Mean nearest-neighbour distance, formation energy and density in a set of crystals of space group P3m1

For 11 crystals of space group P3m1 the calculated mean nearest-neighbour distance, formation energy and density are given below. The calculations used r2SCAN and were run in the unnamed plane-wave code. The mean atomic mass needs no calculation, since it follows from the formula of each crystal.

| crystal | mean nearest-neighbour distance (Å) | formation energy (eV/atom) | density (g/cm³) | mean atomic mass (u) |
|---|---|---|---|---|
| Ti3AlN4 | 1.94 | −1.493 | 4.0 | 28.3 |
| Zr2TaSiC4 | 2.04 | −0.185 | 6.4 | 54.9 |
| TaC | 2.08 | −0.217 | 11.5 | 96.5 |
| Nb3VC2 | 2.15 | −0.568 | 7.3 | 58.9 |
| YSc3Al4In4N12 | 2.17 | −1.022 | 6.0 | 40.0 |
| TaW2Mo2C5 | 2.19 | −0.240 | 12.6 | 80.1 |
| In6AsPN4 | 2.25 | −0.018 | 6.2 | 70.9 |
| Cu3SeS2 | 2.26 | −0.251 | 5.1 | 55.6 |
| La2Lu2Y2O9 | 2.30 | −3.720 | 7.4 | 63.3 |
| TaMoCS | 2.30 | −0.440 | 10.3 | 80.2 |
| Ga6Sb2As3P | 2.64 | −0.019 | 6.3 | 76.5 |

There is a tendency for mean atomic mass and density to go up together, with some exceptions. Compare In6AsPN4 and Zr2TaSiC4: mean atomic mass 70.9 u and 54.9 u, density 6.2 g/cm³ and 6.4 g/cm³. Here the crystal with the higher mean atomic mass has the lower density, against the trend.

Density is simply mass per atom over volume per atom. In practical units, with u for the mass and Å³ for the volume, the quotient times 1.6605 is the density in g/cm³. TaW2Mo2C5 has the highest density here, at 12.6 g/cm³, and Ti3AlN4 the lowest, at 4.0 g/cm³.